We calculated the transverse speed of sound and bulk modulus of 14 crystals of space group F-43m with r2SCAN, using the unnamed plane-wave code. The table shows the results. The column for mean atomic mass follows from the formula of each crystal and does not depend on the calculations.

```
crystal    mean atomic mass (u)  transverse speed of sound (km/s)  bulk modulus (GPa)
CsRbSnCl6                    61                               1.5               12.73
PtTeS                       118                               1.8               50.71
CsLiWO4                      55                               1.8               36.93
CsLiMoO4                     43                               2.0               36.64
CsLiCrO4                     37                               2.1               39.11
AlAgPtRu                    108                               2.2              199.89
NaLuRhSb                    106                               2.2               96.74
ZrMnIrGe                    103                               2.7              211.32
TiNbAlMo                     66                               2.9              173.42
MnCoRhGe                     72                               2.9              196.46
LiCoIrSi                     72                               3.4              219.28
TiMnRhGe                     70                               3.6              222.59
Mg4SiGeO8                    23                               5.4              183.40
Si7SnC8                      26                               6.7              212.09
```

As a tendency, the bulk modulus increases with the transverse speed of sound, so crystals with a higher transverse speed of sound mostly show a higher bulk modulus. TiNbAlMo and AlAgPtRu break the pattern. The transverse speed of sound is 2.9 km/s for TiNbAlMo and 2.2 km/s for AlAgPtRu, yet the bulk modulus of TiNbAlMo, 173.42 GPa, is lower than the 199.89 GPa of AlAgPtRu.

Not all of these crystals are known to be makeable, since some exist only on paper, and calculations of this kind do not settle the question.